This table covers 13 crystals of four elements. Their mean nearest-neighbour distance, Debye temperature and Poisson's ratio were obtained from calculations with PET-MAD-S 1.6+D3(BJ) in UPET.

```json
[
  {"crystal": "Sc5AlIn2N8", "structure": "P2", "mean nearest-neighbour distance (Å)": 2.174, "elastic Debye temperature (K)": 751, "Poisson's ratio": 0.22},
  {"crystal": "Li2ScBiS4", "structure": "C2/m", "mean nearest-neighbour distance (Å)": 2.620, "elastic Debye temperature (K)": 344, "Poisson's ratio": 0.23},
  {"crystal": "Li2InBiS4", "structure": "C2/m", "mean nearest-neighbour distance (Å)": 2.632, "elastic Debye temperature (K)": 313, "Poisson's ratio": 0.23},
  {"crystal": "Al5SbAs3P", "structure": "R3m", "mean nearest-neighbour distance (Å)": 2.444, "elastic Debye temperature (K)": 372, "Poisson's ratio": 0.27},
  {"crystal": "Al4In3As2P5", "structure": "Cm", "mean nearest-neighbour distance (Å)": 2.418, "elastic Debye temperature (K)": 362, "Poisson's ratio": 0.28},
  {"crystal": "LiZrAlPd", "structure": "F-43m", "mean nearest-neighbour distance (Å)": 2.728, "elastic Debye temperature (K)": 420, "Poisson's ratio": 0.28},
  {"crystal": "Rb2Ca2BrCl5", "structure": "Cmmm", "mean nearest-neighbour distance (Å)": 2.879, "elastic Debye temperature (K)": 236, "Poisson's ratio": 0.28},
  {"crystal": "GaCu2BSe4", "structure": "I-4", "mean nearest-neighbour distance (Å)": 2.201, "elastic Debye temperature (K)": 316, "Poisson's ratio": 0.29},
  {"crystal": "Zn3HgTe2Se2", "structure": "Pmm2", "mean nearest-neighbour distance (Å)": 2.537, "elastic Debye temperature (K)": 212, "Poisson's ratio": 0.31},
  {"crystal": "Mg2ZnCdTe4", "structure": "P-4m2", "mean nearest-neighbour distance (Å)": 2.732, "elastic Debye temperature (K)": 188, "Poisson's ratio": 0.33},
  {"crystal": "Li2AgPSe4", "structure": "I-42m", "mean nearest-neighbour distance (Å)": 2.337, "elastic Debye temperature (K)": 208, "Poisson's ratio": 0.34},
  {"crystal": "AlGaAg2S4", "structure": "I-4", "mean nearest-neighbour distance (Å)": 2.329, "elastic Debye temperature (K)": 257, "Poisson's ratio": 0.36},
  {"crystal": "Cd10TeSe8S", "structure": "C222", "mean nearest-neighbour distance (Å)": 2.623, "elastic Debye temperature (K)": 176, "Poisson's ratio": 0.37}
]
```

Of all entries, the highest Debye temperature belongs to Sc5AlIn2N8 (751 K) and the lowest Debye temperature to Cd10TeSe8S (176 K). Where the Debye temperature is higher, the Poisson's ratio is usually lower. LiZrAlPd has a higher Debye temperature than Li2InBiS4 (420 K against 313 K), yet its Poisson's ratio is higher, at 0.28 against 0.23. A mean Debye temperature of 475 K applies to the 3 crystals that contain indium, while the rest average 273 K.

Such calculations leave open whether each of these crystals can be synthesized. Some of them have been described only theoretically.